For 14 crystals of space group I4/m that contain oxygen, the lattice parameter a and band gap were calculated with LDA using the unnamed code, and the results are collected in the following table. The mean atomic mass follows from the chemical formula alone and is not a result of the calculations.

```
crystal    a (Å)  mean atomic mass (u)  band gap (eV)
ZnAl2SiO6  5.486                  24.3           1.85
Ca2ZrTiO6  5.422                  31.5           2.90
ZnGa2SiO6  5.503                  32.9           1.04
MgIn2SiO6  5.221                  37.8           0.92
Sr2ZrTiO6  5.552                  41.0           2.76
Sr2CaRuO6  5.589                  41.2           0.00
ZnIn2SiO6  5.323                  41.9           0.85
In2CdSiO6  5.493                  46.6           0.29
In2SiSnO6  5.290                  47.2           0.00
Ca2TaBiO6  5.697                  56.6           2.34
TiMoPb2O6  5.530                  65.4           0.00
Sr2HfPbO6  5.716                  65.7           2.55
Sr2TaBiO6  5.784                  66.1           2.52
Ba2TaBiO6  5.928                  76.1           2.57
```

In most cases, a crystal with a higher mean atomic mass also has a larger lattice parameter a. Compared with ZnGa2SiO6, In2SiSnO6 has the higher mean atomic mass (47.2 u against 32.9 u). Even so, its lattice parameter a is smaller: 5.290 Å against 5.503 Å. These calculations leave open whether each crystal can be made. Several may exist only on paper.